This entry holds the mean nearest-neighbour distance and surface energy of 12 films with (001) faces, as calculated with EAM in LAMMPS.

```
crystal      crystal structure    film  mean nearest-neighbour distance (Å)  surface energy (J/m²)
Cu(001)                    fcc   5.5 Å                                 2.54                  1.287
TaW2(001)                 Fmmm  20.4 Å                                 2.75                  2.523
FeCoNi(001)               P2/m   6.1 Å                                 2.49                  1.580
Co(001)                  Fd-3m   6.0 Å                                 2.38                  2.794
Ru(001)                    fcc  21.0 Å                                 2.72                  2.865
WMo2(001)                 Fmmm   6.6 Å                                 2.72                  2.060
Fe3Co2(001)             I4/mmm   7.0 Å                                 2.45                  1.813
NiPd3(001)                C2/c   6.6 Å                                 2.63                  1.519
Fe(001)                    bcc  18.5 Å                                 2.47                  1.785
NiPd(001)                 Pmmn   5.4 Å                                 2.52                  1.752
Ag2Pd(001)                Immm   8.6 Å                                 2.78                  1.134
WMo(001)                P2_1/m   5.1 Å                                 2.64                  3.097
```

In this table I see no clear relation between mean nearest-neighbour distance and surface energy. The mean nearest-neighbour distance is largest for Ag2Pd(001), with 2.78 Å, and smallest for Co(001), with 2.38 Å.